**Calculated isotopically pure lattice thermal conductivity at 300 K and Poisson's ratio for crystals of two elements**

Each of the 9 crystals of two elements in this table has its isotopically pure lattice thermal conductivity at 300 K and Poisson's ratio given, calculated with PBEsol in VASP.

| crystal | structure | lattice thermal conductivity at 300 K, single isotopes (W/(m K)) | Poisson's ratio |
|---|---|---|---|
| RuSi | P2_13 | 15.73 | 0.2944 |
| GeTe | R3m | 3.99 | 0.1997 |
| Ca3Sb2 | P-3m1 | 2.23 | 0.3007 |
| AlN | R3m | 207.65 | 0.2522 |
| Si9Ge | I-4 | 48.19 | 0.2274 |
| Si3C5 | P-43m | 252.16 | 0.1606 |
| BaS | rock salt | 7.25 | 0.2647 |
| BaSe3 | P-42_1m | 1.13 | 0.2331 |
| InN | wurtzite | 123.29 | 0.3245 |

Knowing the isotopically pure lattice thermal conductivity at 300 K of a crystal in this table tells us little about its Poisson's ratio. The Poisson's ratio ranges from 0.1606 for Si3C5 up to 0.3245 for InN.